The table below lists the Fermi velocity and formation energy I have calculated so far for 10 crystals of space group P-3m1, using PBEsol in GPAW 26.7.0. Mean atomic masses follow from the formulas alone. They are not output of the calculations.

| crystal | mean Fermi velocity (×10⁵ m/s) | formation energy (eV/atom) | mean atomic mass (u) |
|---|---|---|---|
| TiTa | 2.980 | 0.160 | 114 |
| NiRu2 | 3.662 | 0.149 | 87 |
| In2Ni | 6.174 | 0.054 | 96 |
| LiAl2Cu | 9.247 | 0.031 | 31 |
| InAgSn2 | 8.932 | 0.026 | 115 |
| CuAu2 | 11.468 | 0.001 | 152 |
| CoCuSn2 | 5.466 | -0.083 | 90 |
| CoAuSn2 | 6.128 | -0.191 | 123 |
| AlWN2 | 7.386 | -0.740 | 60 |
| ZrWN2 | 3.959 | -0.974 | 76 |

The Fermi velocity ranges from 2.980 ×10⁵ m/s for TiTa to 11.468 ×10⁵ m/s for CuAu2. I looked for a trend between Fermi velocity and formation energy but found none that is clear in these data. Averaged over the 3 crystals that contain copper, the Fermi velocity is 8.727 ×10⁵ m/s. For the rest it is 5.603 ×10⁵ m/s.